## Results for crystals of space group R3m: maximum zone-centre phonon frequencies without LO shift

For 15 crystals of space group R3m, the maximum zone-centre phonon frequencies without LO shift were calculated in MACE 0.3.16 at the MACE-MPA-0 level and are listed in the table. Mean atomic masses come directly from the formulas, not from the calculations.

```json
[
  {"crystal": "Zn2Pb3SeS4", "mean atomic mass (u)": 96, "max. phonon at Γ, no LO shift (cm⁻¹)": 329.6},
  {"crystal": "Zn3Be2Se4S", "mean atomic mass (u)": 56, "max. phonon at Γ, no LO shift (cm⁻¹)": 535.9},
  {"crystal": "TaMnB4", "mean atomic mass (u)": 47, "max. phonon at Γ, no LO shift (cm⁻¹)": 924.8},
  {"crystal": "TaNb3C3", "mean atomic mass (u)": 71, "max. phonon at Γ, no LO shift (cm⁻¹)": 621.9},
  {"crystal": "InB6Sb5P2", "mean atomic mass (u)": 61, "max. phonon at Γ, no LO shift (cm⁻¹)": 572.0},
  {"crystal": "Mg4Zn3O7", "mean atomic mass (u)": 29, "max. phonon at Γ, no LO shift (cm⁻¹)": 573.5},
  {"crystal": "Y2Pt2BiSb", "mean atomic mass (u)": 150, "max. phonon at Γ, no LO shift (cm⁻¹)": 162.6},
  {"crystal": "Ge4SeS7", "mean atomic mass (u)": 49, "max. phonon at Γ, no LO shift (cm⁻¹)": 330.1},
  {"crystal": "Al2PN", "mean atomic mass (u)": 25, "max. phonon at Γ, no LO shift (cm⁻¹)": 638.0},
  {"crystal": "HfTi4Al2N7", "mean atomic mass (u)": 37, "max. phonon at Γ, no LO shift (cm⁻¹)": 704.6},
  {"crystal": "Na2ZrAlBO6", "mean atomic mass (u)": 25, "max. phonon at Γ, no LO shift (cm⁻¹)": 1099.0},
  {"crystal": "CoNi2Ru2Si10", "mean atomic mass (u)": 44, "max. phonon at Γ, no LO shift (cm⁻¹)": 354.0},
  {"crystal": "TlCdSbS", "mean atomic mass (u)": 118, "max. phonon at Γ, no LO shift (cm⁻¹)": 206.5},
  {"crystal": "SrCaRh3O8", "mean atomic mass (u)": 43, "max. phonon at Γ, no LO shift (cm⁻¹)": 546.8},
  {"crystal": "HgGeSb2", "mean atomic mass (u)": 129, "max. phonon at Γ, no LO shift (cm⁻¹)": 188.9}
]
```

- The maximum zone-centre phonon frequency without LO shift mostly runs against the mean atomic mass. A crystal whose mean atomic mass is higher usually has a lower maximum zone-centre phonon frequency without LO shift.
- The tendency does not hold for TaNb3C3 and CoNi2Ru2Si10. With a mean atomic mass of 71 u against 44 u, TaNb3C3 still has a maximum zone-centre phonon frequency without LO shift of 621.9 cm⁻¹, which is higher than the 354.0 cm⁻¹ of CoNi2Ru2Si10.
- TaMnB4 and Mg4Zn3O7 form a further exception. TaMnB4's mean atomic mass is higher, at 47 u against 29 u, and still its maximum zone-centre phonon frequency without LO shift is higher: 924.8 cm⁻¹ against 573.5 cm⁻¹ for Mg4Zn3O7.
- The 3 crystals that contain boron have a mean maximum zone-centre phonon frequency without LO shift of 865.3 cm⁻¹, the others one of 432.7 cm⁻¹.
- The highest maximum zone-centre phonon frequency without LO shift in the table belongs to Na2ZrAlBO6 (1099.0 cm⁻¹), the lowest to Y2Pt2BiSb (162.6 cm⁻¹).